Table of maximum shift of a host atom, density of states near the Fermi level and outward shift of the neighbours for point defects in crystals that contain silicon

Calculations with PBEsol in the unnamed plane-wave code gave the maximum shift of a host atom, density of states near the Fermi level and outward shift of the neighbours shown below for 15 point defects in crystals that contain silicon.

| crystal | crystal structure | defect | max. shift of a host atom (Å) | DOS within 0.4 eV of the Fermi level (states/eV per atom) | mean outward shift of neighbours (Å) |
|---|---|---|---|---|---|
| Si3Ge7C4 | R3m | Ge vacancy (site 3 of 7), cell of 41 atoms | 0.5 | 0.23 | 0.36 |
| WSiC2 | R3m | Si-on-C antisite (4-fold site), cell of 28 atoms | 0.7 | 0.44 | 0.34 |
| Si6GeC5 | Cm | Si vacancy (site 2 of 6), cell of 35 atoms | 0.3 | 0.20 | 0.28 |
| SiGe2Pb | P3m1 | Pb-on-Ge antisite (next to 3 Ge and 1 Si), cell of 36 atoms | 0.2 | 0.17 | 0.19 |
| Ni7PdSi4Ge4 | Pm | Pd-on-Ge antisite (next to 6 Ni and 2 Si), cell of 32 atoms | 0.2 | 0.33 | 0.07 |
| ThSiS | I4/mmm | Th vacancy, cell of 29 atoms | 0.1 | 0.33 | 0.04 |
| Ta2SiGe | Pmm2 | Ta-on-Ge antisite, cell of 32 atoms | 0.2 | 0.44 | 0.01 |
| PdPt3Si3Ge | Pm | Pt-on-Pd antisite, cell of 32 atoms | 0.0 | 0.25 | 0.01 |
| Ti4Si3Ge | P2/m | Ti-on-Si antisite (site 2 of 3), cell of 32 atoms | 0.2 | 0.69 | 0.00 |
| LiAlSi | P4/nmm | Li-on-Al antisite, cell of 24 atoms | 0.1 | 0.21 | -0.04 |
| W4Si5Ge3 | Amm2 | W vacancy (next to 1 Ge and 9 Si), cell of 23 atoms | 0.1 | 0.24 | -0.04 |
| Pd6Si2Ge | P3 | Si vacancy (site 2 of 2), cell of 26 atoms | 0.2 | 0.35 | -0.05 |
| NiSi | P2_13 | Ni vacancy, cell of 31 atoms | 0.1 | 0.38 | -0.08 |
| Zr2WSi2 | P4/mbm | Zr vacancy, cell of 29 atoms | 0.2 | 0.46 | -0.14 |
| Si4Ge3C | P-43m | C-on-Si antisite, cell of 64 atoms | 0.4 | 0.13 | -0.36 |

The density of states near the Fermi level is highest for the Ti-on-Si antisite in Ti4Si3Ge, at 0.69 states/eV per atom, and lowest for the C-on-Si antisite in Si4Ge3C, at 0.13 states/eV per atom. For these crystals, the density of states near the Fermi level is not a useful indicator of the outward shift of the neighbours.